We calculate the longitudinal speed of sound, transverse speed of sound and Young's modulus of 10 crystals of space group Cm with MACE-MPA-0, using MACE, and collect the results in the table below. The mean atomic mass is not a result of the calculations. It follows directly from the formula.

| crystal | longitudinal speed of sound (km/s) | mean atomic mass (u) | transverse speed of sound (km/s) | Young's modulus (GPa) |
|---|---|---|---|---|
| Hg2SeS | 2.872 | 128.05 | 1.3 | 35.51 |
| AlGaInSb3 | 3.898 | 96.13 | 2.1 | 58.53 |
| Ga2In4Sb2AsP3 | 4.171 | 84.17 | 2.2 | 63.73 |
| Ta3Nb4VC2N6 | 6.972 | 67.09 | 3.5 | 332.99 |
| CoNi4Cu | 5.755 | 59.54 | 3.0 | 215.21 |
| Na4Mg4Sb3P | 4.001 | 48.79 | 2.1 | 30.63 |
| HfGe2SnO8 | 6.069 | 47.54 | 3.1 | 158.35 |
| K3TaNb2O9 | 5.442 | 41.87 | 2.7 | 99.67 |
| MgCo5O6 | 6.943 | 34.58 | 3.4 | 141.55 |
| TiSiN2O | 7.563 | 23.99 | 4.3 | 141.98 |

As the longitudinal speed of sound rises, the transverse speed of sound tends to rise too. Averaged over the 4 crystals that contain oxygen, the transverse speed of sound comes to 3.4 km/s. The other crystals give a mean of 2.4 km/s.